Current results on volume per atom and formation energy for crystals of four elements

Below are the volume per atom and formation energy for 11 crystals of four elements. I obtained every value from PBE calculations run in VASP 6.6.1.

| crystal | volume per atom (Å³) | formation energy (eV/atom) |
|---|---|---|
| Pr2Mn3Sb4S12 (Cm) | 22.43 | −1.054 |
| Sr2HfPbO6 (P4/mmm) | 14.88 | −2.482 |
| Sr2VSbO6 (P4/mmm) | 12.94 | −2.311 |
| In2BSb2As (Pm) | 27.61 | 0.195 |
| MgGaAgPt (F-43m) | 16.60 | −0.342 |
| Cu2Au2TeSe (Amm2) | 22.65 | 0.033 |
| CdCuSeS (Pmm2) | 23.29 | −0.319 |
| MgCuPI (P4/mmm) | 21.03 | −0.058 |
| Al6Co2RhIr3 (P-3m1) | 13.09 | −0.861 |
| Ta3Nb2VN6 (Pm) | 10.61 | −1.142 |
| Pt2Ir2SiGe3 (Pm) | 15.97 | −0.491 |

- As far as I can see, the volume per atom tends to follow the formation energy: where the formation energy is higher, the volume per atom is usually larger too.
- The trend fails for MgGaAgPt and Pr2Mn3Sb4S12. MgGaAgPt leads in formation energy, −0.342 eV/atom to −1.054 eV/atom, and yet its volume per atom of 16.60 Å³ is smaller than the 22.43 Å³ of Pr2Mn3Sb4S12.
- I also found Ta3Nb2VN6 and Sr2HfPbO6 to go against the trend. The formation energy of Ta3Nb2VN6 is higher, at −1.142 eV/atom compared with −2.482 eV/atom for Sr2HfPbO6, but its volume per atom is smaller, at 10.61 Å³ against 14.88 Å³.
- Among the crystals that contain copper, 3 in all, the volume per atom averages 22.32 Å³, against 16.77 Å³ for the others.
- The volume per atom ranges from 10.61 Å³ for Ta3Nb2VN6 to 27.61 Å³ for In2BSb2As.

Whether all of these crystals can actually be made is not shown by calculations like these, and some of them exist only on paper.